**Calculated mean nearest-neighbour distance and density of crystals of space group Im-3m that contain tungsten**

To get a feel for how such data can be read, we start from a table of 11 crystals of space group Im-3m that contain tungsten. Their mean nearest-neighbour distance and density were calculated with EAM in LAMMPS 22 Jul 2025. The mean atomic mass is listed only for comparison, since it can be found from the formula without any calculation.

| crystal | mean nearest-neighbour distance (Å) | density (g/cm³) | mean atomic mass (u) |
|---|---|---|---|
| Ta5W3 | 2.8083 | 17.73 | 182.03 |
| Au3W5 | 2.8023 | 18.50 | 188.76 |
| W3Mo5 | 2.7399 | 13.52 | 128.91 |
| Fe7W | 2.5042 | 9.87 | 71.84 |
| Au7W | 2.8212 | 18.76 | 195.33 |
| CoW7 | 2.7239 | 17.96 | 168.23 |
| Ta7W | 2.8418 | 17.04 | 181.31 |
| WMo7 | 2.7315 | 11.32 | 106.94 |
| Ti5W3 | 2.7969 | 9.75 | 98.86 |
| Ag5W3 | 2.7887 | 13.56 | 136.36 |
| TaAg4W3 | 2.7937 | 14.39 | 145.49 |

Reading down the column, we find that the mean nearest-neighbour distance is largest for Ta7W, at 2.8418 Å, and smallest for Fe7W, at 2.5042 Å. As a rule of thumb for this table, a higher mean atomic mass mostly comes with a larger mean nearest-neighbour distance, even if not every pair of crystals follows it. We should not expect the rule to hold for every pair. For CoW7 and Ti5W3, the mean atomic mass values are 168.23 u and 98.86 u, so CoW7 has the higher one, but the mean nearest-neighbour distance values are 2.7239 Å and 2.7969 Å, and the mean nearest-neighbour distance of CoW7 is smaller.